Calculated quantities: volume per atom and maximum zone-centre phonon frequency without LO shift. Set: 12 crystals that contain fluorine. Method: MACE-MPA-0. Program: MACE 0.3.16.

```
crystal           structure  volume per atom (Å³)  max. phonon at Γ, no LO shift (cm⁻¹)
NaHF2                  R-3m                 12.68                                1560.2
Li2SnF6               P-31m                 11.51                                 540.7
Li2NbF6               P-31m                 11.89                                 540.6
CsPbF3     cubic perovskite                 23.66                                 132.9
CaClF                P4/nmm                 17.41                                 329.4
NaMnF3     cubic perovskite                 14.93                                 460.2
MgF2               P4_2/mnm                 11.42                                 484.4
RbK2Mn2F7            I4/mmm                 17.07                                 381.1
K2NaFeF6              Fm-3m                 15.42                                 473.5
MgNiF4                 Cmmm                 11.40                                 501.2
LiInPt2F8              I422                 13.48                                 459.2
MgZn3F8                Immm                 12.06                                 482.9
```

Volume per atom and maximum zone-centre phonon frequency without LO shift tend to move in opposite directions in this table. NaHF2 and MgF2 deviate from this tendency. NaHF2 has the larger volume per atom of the two (12.68 Å³ against 11.42 Å³), yet its maximum zone-centre phonon frequency without LO shift is higher than that of MgF2 (1560.2 cm⁻¹ against 484.4 cm⁻¹). Averaged over the 3 crystals that contain magnesium, the volume per atom is 11.63 Å³. Averaged over the rest, it is 15.34 Å³.